Below are 13 crystals of three elements. For each, the table gives refractive index, bulk modulus and mean nearest-neighbour distance as calculated with PBEsol in VASP 6.6.1.

```
crystal	long-wavelength refractive index	bulk modulus (GPa)	mean nearest-neighbour distance (Å)
Si2GeC3 (P6_3mc)	2.730	210	1.898
Sc2Ti2O7 (Fd-3m)	2.574	206	1.980
Mg2Pt3O8 (R-3m)	2.423	141	2.034
Ba4SeS3 (Pm-3m)	2.264	45	3.195
YCuO2 (R-3m)	2.242	128	1.922
ScSbO4 (I4_1/amd)	2.205	149	1.926
VGa3O7 (R3m)	2.045	142	1.799
NaPN2 (I-42d)	2.013	134	1.833
MgZnO2 (R3m)	1.978	133	1.969
SrBrF (P4/nmm)	1.825	46	2.730
CsRbO2 (Imm2)	1.743	27	2.176
Na2HCl (R-3m)	1.691	23	2.588
SiGeO4 (C222_1)	1.606	16	1.649
```

Bulk modulus and refractive index tend to rise together. Where the bulk modulus is higher, the refractive index is mostly higher. Compare NaPN2 with Ba4SeS3. NaPN2 has the higher bulk modulus (134 GPa against 45 GPa), but its refractive index is lower (2.013 against 2.264).

ScSbO4 and Mg2Pt3O8 do not follow the trend either. The bulk modulus of ScSbO4 (149 GPa) is higher than that of Mg2Pt3O8 (141 GPa), but the refractive index of ScSbO4 (2.205) is lower than the refractive index of Mg2Pt3O8 (2.423). Bulk modulus ranges from 16 GPa for SiGeO4 to 210 GPa for Si2GeC3.